### Fermi velocities across crystals of three elements

Here are 11 crystals of three elements with their Fermi velocities. These values come from PBE+D4 calculations run in VASP 6.6.1. The crystal structures were relaxed beforehand with PBEsol, not with the method used for these values. The mean atomic mass is listed for reference. It is fixed by the composition, not computed.

```
crystal     structure  mean atomic mass (u)  mean Fermi velocity (×10⁵ m/s)
Mg2CdAg       Heusler                  67.2                           12.63
SrCd2Ag        P4/mmm                 105.1                            5.66
LaInCu2       Heusler                  95.2                            5.39
BaGaAg2          R-3m                 105.7                            5.58
GaInSb2          R-3m                 107.0                            9.03
ZnCuS2           P3m1                  48.3                            3.94
LaGaIn          P-6m2                 107.8                            4.96
SrZn2Ag        P4/mmm                  81.6                            5.16
InAgAu   half-Heusler                 139.9                           11.46
SrIn2Ag        P4/mmm                 106.3                            6.92
Li2AlAg         F-43m                  37.2                            9.98
```

If you compare the Fermi velocity column with the mean atomic mass column, there is no clear pattern between them in this set.